## Calculated substitution energy and density of states near the Fermi level for iridium-doped crystals

The table below lists the substitution energy and density of states near the Fermi level of 9 iridium-doped crystals, all calculated with r2SCAN in VASP 6.6.1.

```
crystal  crystal structure                      defect  substitution energy (eV)  DOS within 0.4 eV of the Fermi level (states/eV per atom)
Ru                     hcp  Ir-doped, cell of 36 atoms                     -0.24                                                        0.8
AlPt                 P2_13  Ir-doped, cell of 32 atoms                      0.66                                                        0.3
Rh                     fcc  Ir-doped, cell of 27 atoms                     -0.10                                                        1.3
TiPt3           Cu3Au type  Ir-doped, cell of 32 atoms                      0.03                                                        0.6
HgPt5P              P4/mmm  Ir-doped, cell of 28 atoms                      1.22                                                        0.5
WSi2                I4/mmm  Ir-doped, cell of 27 atoms                      2.68                                                        0.3
Co                     hcp  Ir-doped, cell of 36 atoms                     -0.04                                                        0.8
TaCo2          cubic Laves  Ir-doped, cell of 24 atoms                     -0.71                                                        1.0
AgPt3           Cu3Au type  Ir-doped, cell of 32 atoms                      0.72                                                        0.8
```

There is a general tendency for the density of states near the Fermi level to be lower where the substitution energy is higher, with some exceptions. This does not hold for Ir-doped AgPt3 and Ir-doped TiPt3: the substitution energy of Ir-doped AgPt3 is higher (0.72 eV compared with 0.03 eV), but its density of states near the Fermi level is higher, 0.8 states/eV per atom against 0.6 states/eV per atom. All defects here are neutral, with energies given for atoms exchanged with the pure elements.